Using RPBE in GPAW, I worked out the volume per atom, band gap and density for 6 crystals that contain oxygen, and these calculated values make up the table below. It should be said that the mean atomic mass is taken from the formula and is not an output of the calculations.

```
crystal     structure  volume per atom (Å³)  mean atomic mass (u)  band gap (eV)  density (g/cm³)
TiSiO4          F-43m                 21.49                 23.32          3.943              1.8
SiGeO4           Cmmm                  9.12                 27.45          2.407              5.0
SiGe3O8          Pmmm                  9.56                 31.16          1.606              5.4
BaSrTiSnO6      F-43m                 13.79                 48.75          2.712              5.9
LaNbO4          P-4m2                 13.21                 49.30          1.390              6.2
Ag2O            Pn-3m                 19.60                 77.25          0.000              6.5
```

Every crystal holds the same position in the ranking by density as in the ranking by mean atomic mass. The density is highest for Ag2O, at 6.5 g/cm³, and lowest for TiSiO4, at 1.8 g/cm³. The 3 crystals that contain silicon have a mean density of 4.1 g/cm³, whereas the others have a mean of 6.2 g/cm³. With RPBE, calculated band gaps tend to be smaller than the measured values.